We calculate the band gap and effective hole mass of 9 crystals of space group Pm with PBEsol, using VASP, and collect the results below.

\begin{tabular}{lrr}
\hline
crystal & band gap (eV) & hole mass (mₑ) \\
\hline
Ga7BN8 & 2.2 & 0.51 \\
ZnSiH2O4 & 3.3 & 1.31 \\
Pb2TeSeO6 & 2.5 & 1.12 \\
CsRbGe2I6 & 2.0 & 0.72 \\
GePbTe2 & 0.6 & 0.17 \\
Hf2SiSnO8 & 2.7 & 1.85 \\
Y2Sc3Al2InN8 & 0.7 & 0.49 \\
MgZn3Te2SeS & 1.0 & 0.31 \\
Zr3HfO8 & 4.3 & 2.28 \\
\hline
\end{tabular}

Crystals with a larger effective hole mass mostly have a larger band gap as well. One exception is CsRbGe2I6 compared with Ga7BN8. Its effective hole mass is larger (0.72 mₑ against 0.51 mₑ), while its band gap is smaller (2.0 eV against 2.2 eV).

Zr3HfO8 tops the table in effective hole mass with 2.28 mₑ. GePbTe2 sits at the bottom with 0.17 mₑ. Averaged over the 4 crystals that contain oxygen, the effective hole mass is 1.64 mₑ. The other crystals average 0.44 mₑ.